We calculate band gap on the k-point mesh and maximum atomic spin moment for 9 crystals that contain titanium with r2SCAN, running VASP 6.6.1, and list the results below. The structures come from an earlier relaxation with PBE+U, a different method from the one used here. A gap below 0.1 eV counts as zero.

<table>
<tr><th>crystal</th><th>structure</th><th>gap on the k-point mesh (eV)</th><th>max. spin moment of an atom (μB)</th></tr>
<tr><td>La2Ti3CoO10</td><td>I-4m2</td><td>1.17</td><td>2.72</td></tr>
<tr><td>TiMnZnO4</td><td>P4_122</td><td>0.89</td><td>4.47</td></tr>
<tr><td>TiV2Ag6F18</td><td>P1</td><td>0.71</td><td>1.00</td></tr>
<tr><td>La4TiV2O12</td><td>P1</td><td>0.66</td><td>0.95</td></tr>
<tr><td>Y2TiCoO6</td><td>P2_1/c</td><td>0.48</td><td>2.56</td></tr>
<tr><td>CaTi4Cr3O12</td><td>Im-3</td><td>0.37</td><td>3.68</td></tr>
<tr><td>Ti4Mn2Ag3O13</td><td>C2/m</td><td>0.00</td><td>3.36</td></tr>
<tr><td>Ti2CrNiO6</td><td>R3</td><td>0.00</td><td>3.19</td></tr>
<tr><td>NaTi4Co3O12</td><td>Immm</td><td>0.00</td><td>1.99</td></tr>
</table>

The maximum atomic spin moment spans from 0.95 μB for La4TiV2O12 to 4.47 μB for TiMnZnO4. The maximum atomic spin moment does not follow the band gap on the k-point mesh in any clear way here.